Listed here are 11 crystals of space group Pm-3n with their formation energy and mean nearest-neighbour distance. These are calculated values, obtained with PET-OMat-S in UPET, not measurements. The mean atomic mass needs no calculation of this kind, since it is fixed by the formula of each crystal.

| crystal | formation energy (eV/atom) | mean nearest-neighbour distance (Å) | mean atomic mass (u) |
|---|---|---|---|
| Tl3Au | 0.0476 | 3.14 | 203 |
| Ta3Pb | 0.2884 | 2.76 | 188 |
| Ta3Si | -0.2702 | 2.64 | 143 |
| Nb3Pb | 0.1058 | 2.77 | 121 |
| Nb3Sb | -0.2559 | 2.74 | 100 |
| Nb3Sn | -0.1759 | 2.74 | 99 |
| Nb3Rh | -0.2918 | 2.66 | 95 |
| Nb3Ga | -0.1715 | 2.67 | 87 |
| Ti3Pt | -0.6631 | 2.59 | 85 |
| Nb3Si | -0.3517 | 2.64 | 77 |
| Ti3Sb | -0.3826 | 2.69 | 66 |

As a rule, crystals with a higher formation energy also have a larger mean nearest-neighbour distance, though the tendency is not strict. Compare Ta3Si with Ti3Sb: the formation energy of Ta3Si is higher (-0.2702 eV/atom against -0.3826 eV/atom), while its mean nearest-neighbour distance is smaller (2.64 Å against 2.69 Å). This runs against the tendency. Comparing Ta3Pb with Tl3Au gives one more exception: Ta3Pb has a higher formation energy, 0.2884 eV/atom against 0.0476 eV/atom, yet a smaller mean nearest-neighbour distance, 2.76 Å against 3.14 Å.